Computed data for crystals that contain oxygen: electronic permittivity, minimum optical phonon frequency and static permittivity

All values in the table were calculated with PBE+D3(BJ) in the unnamed plane-wave code and give the electronic permittivity, minimum optical phonon frequency and static permittivity of 7 crystals that contain oxygen.

```
crystal  structure  electronic relative permittivity  min. optical phonon at Γ (cm⁻¹)  static relative permittivity
HfSiO4       F-43m                             2.245                            18.60                          3.91
HfO2      P4_2/nmc                             5.085                            60.84                        118.99
V2O5          Pmmn                             5.419                            62.41                         17.89
AlCuO2        R-3m                             5.646                           150.39                          9.60
CdH2O2       P-3m1                             3.538                           228.30                          8.01
Al2O3          R-3                             3.150                           271.54                          9.64
LiHO        P4/nmm                             2.351                           285.88                          6.73
```

For these crystals, static permittivity and minimum optical phonon frequency are not clearly related. Of all entries, LiHO has the highest minimum optical phonon frequency and HfSiO4 the lowest minimum optical phonon frequency, with 285.88 cm⁻¹ and 18.60 cm⁻¹.